## Crystals that contain gallium: minimum direct gaps

The following table contains the minimum direct gaps of 9 crystals that contain gallium. None of the values are measured. They were obtained from calculations with rev-vdW-DF2 in CP2K. The crystal structures were relaxed beforehand with a different method, PBEsol. The mean atomic mass is derived from the composition given by the formula, not from any calculation.

```
crystal	minimum direct gap (eV)	mean atomic mass (u)
GaInS2 (Pmn2_1)	1.667	62.17
Ga2SeS2 (Cc)	0.972	56.51
LuAlGa2S6 (R3)	1.303	53.38
GaInO3 (P6_3/mmc)	1.743	46.51
Al2GaIn3N6 (P3m1)	0.376	46.02
Al2GaP3 (Cc)	1.961	36.10
ScAlGaInO6 (R3)	3.096	35.25
Sc2GaN3 (Immm)	1.702	33.61
Al3GaO6 (R3)	4.863	24.67
```

The values of minimum direct gap span the interval between Al2GaIn3N6, at 0.376 eV, and Al3GaO6, at 4.863 eV. A larger minimum direct gap usually goes together with a lower mean atomic mass in this table.

A case that does not fit is that of GaInS2 and Al2GaIn3N6. The minimum direct gap is 1.667 eV for GaInS2 and 0.376 eV for Al2GaIn3N6, and the mean atomic mass is 62.17 u and 46.02 u, so the crystal with the larger minimum direct gap here has the higher mean atomic mass. Al2GaP3 and Sc2GaN3 also do not follow the tendency. Of the two, Al2GaP3 has the larger minimum direct gap, 1.961 eV against 1.702 eV. Its mean atomic mass, however, is higher, at 36.10 u against 33.61 u for Sc2GaN3. If the table is divided into the 3 crystals that contain oxygen and the others, the mean minimum direct gap of the two groups is 3.234 eV and 1.330 eV respectively.